### Elastic constant C11 and elastic constant C44 of crystals that contain oxygen

The following table collects elastic constant C11 and elastic constant C44 for 9 crystals that contain oxygen. These are calculated values, obtained with LDA using Quantum ESPRESSO.

```
crystal,C11 (GPa),C44 (GPa)
InAgO (P4/mmm),98,0.3
ScInCu2O4 (P-3m1),213,19.8
CdO (rock salt),240,47.2
BaZrO3 (I4/mcm),283,63.2
BaScO2F (P4/mmm),279,67.3
ScInO3 (P6_3/mmc),287,67.3
ScInO3 (R3c),308,74.6
BaGaO2F (P4/mmm),265,88.7
GaInO3 (P6_3/mmc),303,97.4
```

Crystals with a higher elastic constant C11 tend to have a higher elastic constant C44 as well. An exception is ScInO3 (P6_3/mmc). Its elastic constant C11 (287 GPa) is higher than that of BaGaO2F (265 GPa), while its elastic constant C44 (67.3 GPa) is lower than that of BaGaO2F (88.7 GPa). The elastic constant C44 ranges from 0.3 GPa for InAgO to 97.4 GPa for GaInO3.